The following minimum direct gap and ionisation energy of 9 films that contain antimony were calculated with CP2K at the PBE+D3 level. Structures used here come from an earlier relaxation with PBEsol.

```
crystal          crystal structure                     film  minimum direct gap (eV)  ionisation energy (eV)
Al2SbAs(11-20)                P3m1                    4.2 Å                     1.79                    5.50
AlIn2Sb3(100)                I-4m2                    9.1 Å                     0.82                    4.60
GaInSb2(11-20)                P3m1                    6.7 Å                     0.95                    4.81
In3BiSb2(10-10)                  –  12 Å, Bi at the surface                     0.44                    4.06
Ga3Sb2As(11-20)               P3m1                    4.2 Å                     1.42                    4.91
GaAlSb2(100)                 P-4m2                   10.9 Å                     0.87                    4.64
In3Sb2As(10-10)                  –  12 Å, As at the surface                     0.56                    4.68
InSb(10-10)                      –  12 Å, Sb at the surface                     0.63                    4.48
Ga4InSb5(11-20)                R3m                    8.8 Å                     0.97                    4.49
```

Where the ionisation energy is higher, the minimum direct gap is mostly larger too. The tendency does not hold for In3Sb2As(10-10) and Ga4InSb5(11-20). With a higher ionisation energy (4.68 eV against 4.49 eV), In3Sb2As(10-10) still has a smaller minimum direct gap (0.56 eV against 0.97 eV).